Exercise: comparing mean nearest-neighbour distance, density of states near the Fermi level and work function across films with (100) faces that contain silicon

For this exercise, 17 films with (100) faces that contain silicon were calculated with PBEsol in VASP, and the table gives their mean nearest-neighbour distance, density of states near the Fermi level and work function.

```
crystal          crystal structure                     film  mean nearest-neighbour distance (Å)  DOS within 0.2 eV of the Fermi level (states/eV per atom)  work function (eV)
CoNi2Si6(100)                 Immm                    7.6 Å                                 2.31                                                       0.26               4.970
SiC(100)                      Pmma                    7.5 Å                                 1.76                                                       0.28               4.726
Si2C(100)                     Imma                    7.7 Å                                 1.79                                                       0.29               4.454
PtSi(100)                        –   8 Å, Si at the surface                                 2.39                                                       0.36               5.019
NiPdSi2(100)                Pmn2_1                    5.1 Å                                 2.28                                                       0.39               4.586
Ti2WSi6(100)                     –   8 Å, Si at the surface                                 2.49                                                       0.47               4.240
NbAl2WSi2(100)                   –   8 Å, Al at the surface                                 2.61                                                       0.49               3.239
HfSi(100)                        –  14 Å, Hf at the surface                                 2.55                                                       0.50               2.825
TiTaNi2Si4(100)                  –   8 Å, Ta at the surface                                 2.38                                                       0.51               4.518
TiMoSi3Ge(100)                  C2                    4.1 Å                                 2.52                                                       0.51               4.672
CaSi(100)                     Cmcm                   11.2 Å                                 2.73                                                       0.54               3.541
YRh2Si2(100)                I4/mmm                    6.0 Å                                 2.48                                                       0.58               4.285
Ni2Si(100)                    Pnma                    7.4 Å                                 2.29                                                       0.64               4.756
TiSi2(100)                    Fddd                    3.6 Å                                 2.45                                                       0.65               3.951
LaYNi4Si4(100)                   –    8 Å, Y at the surface                                 2.37                                                       0.68               4.315
ThPd2Si2(100)               I4/mmm                    8.4 Å                                 2.54                                                       0.70               4.197
BaSi(100)                        –   7 Å, Ba at the surface                                 2.87                                                       0.83               3.090
```

If we order the crystals by mean nearest-neighbour distance, the work function mostly falls along the list. Not every pair follows this. Although PtSi(100) has a larger mean nearest-neighbour distance than Si2C(100) (2.39 Å against 1.79 Å), its work function is larger (5.019 eV against 4.454 eV). Compare HfSi(100) with ThPd2Si2(100). Their mean nearest-neighbour distances are almost equal, 2.55 Å and 2.54 Å, while their work functions differ clearly: 2.825 eV against 4.197 eV.